**Computed Fermi velocity, maximum atomic spin moment and degree of spin polarisation near the Fermi level for a set of crystals that contain cobalt**

Here you find 8 crystals that contain cobalt with their Fermi velocity, maximum atomic spin moment and degree of spin polarisation near the Fermi level, each calculated with PBE in SIESTA. You start from structures that were already relaxed with PBEsol.

```
crystal,mean Fermi velocity (×10⁵ m/s),max. spin moment of an atom (μB),degree of spin polarisation (%)
Al2CoAg (P4/mmm),6.735,0.54,10
AlCo2Mo (Heusler),2.383,1.12,32
AlCo2Ir (Immm),2.405,1.59,57
CoPt2Rh (C2/m),3.054,1.99,19
Fe2Co (I4/mmm),2.608,2.15,22
FeCoNi (I4mm),2.732,2.60,69
FeCoPdIr (Pmmm),3.146,2.91,8
Mn2CoNi (P4/mmm),2.591,3.17,44
```

Al2CoAg has the highest Fermi velocity in the table, 6.735 ×10⁵ m/s, and AlCo2Mo has the lowest, 2.383 ×10⁵ m/s. In general, a higher degree of spin polarisation near the Fermi level goes with a lower Fermi velocity in this table. The tendency breaks for FeCoNi and AlCo2Mo. With 69 % against 32 %, the degree of spin polarisation near the Fermi level of FeCoNi is higher, yet its Fermi velocity (2.732 ×10⁵ m/s) is higher than that of AlCo2Mo (2.383 ×10⁵ m/s).